### Degree of spin polarisation near the Fermi level, lattice parameter a and maximum atomic spin moment of crystals of space group Fm-3m that contain oxygen

For 7 crystals of space group Fm-3m that contain oxygen, the degree of spin polarisation near the Fermi level, lattice parameter a and maximum atomic spin moment were calculated with LAK in VASP 6.6.1, and the results are collected in the table.

| crystal | degree of spin polarisation (%) | a (Å) | max. spin moment of an atom (μB) |
|---|---|---|---|
| Ba2CoMoO6 | 100 | 8.1476 | 2.75 |
| La2AlRuO6 | 100 | 7.8236 | 0.73 |
| Sr2HfFeO6 | 100 | 7.9056 | 1.79 |
| Sr2FeSnO6 | 99 | 7.9685 | 3.62 |
| NaNdZr2O6 | 94 | 8.2942 | 2.99 |
| SrCaRu2O6 | 69 | 7.9280 | 1.43 |
| Sr2ZrFeO6 | 100 | 7.9475 | 1.82 |

Crystals with a larger maximum atomic spin moment tend to have a larger lattice parameter a as well. Sr2HfFeO6 and SrCaRu2O6 go against this tendency. The maximum atomic spin moment of Sr2HfFeO6 is larger (1.79 μB against 1.43 μB), while its lattice parameter a is smaller: 7.9056 Å against 7.9280 Å. The 4 crystals that contain strontium have a mean lattice parameter a of 7.9374 Å, compared with 8.0885 Å for the others.